Below are 7 crystals of space group I4/mmm, each with its density of states near the Fermi level and volume per atom as calculated with PBEsol+SOC in VASP.

| crystal | DOS within 0.2 eV of the Fermi level (states/eV per atom) | volume per atom (Å³) |
|---|---|---|
| In | 0.4 | 25.50 |
| TiAl3 | 0.4 | 15.57 |
| YIr2Si2 | 0.3 | 16.17 |
| TaAl3 | 0.2 | 15.60 |
| Sn | 0.5 | 26.40 |
| VAl3 | 0.2 | 14.42 |
| YPd2Si2 | 0.5 | 16.63 |

Crystals with a larger volume per atom mostly have a higher density of states near the Fermi level as well. The tendency does not hold between YIr2Si2 and TiAl3: the volume per atom is 16.17 Å³ for YIr2Si2 and 15.57 Å³ for TiAl3, but the density of states near the Fermi level is 0.3 states/eV per atom for YIr2Si2 and 0.4 states/eV per atom for TiAl3, so YIr2Si2 has the lower density of states near the Fermi level.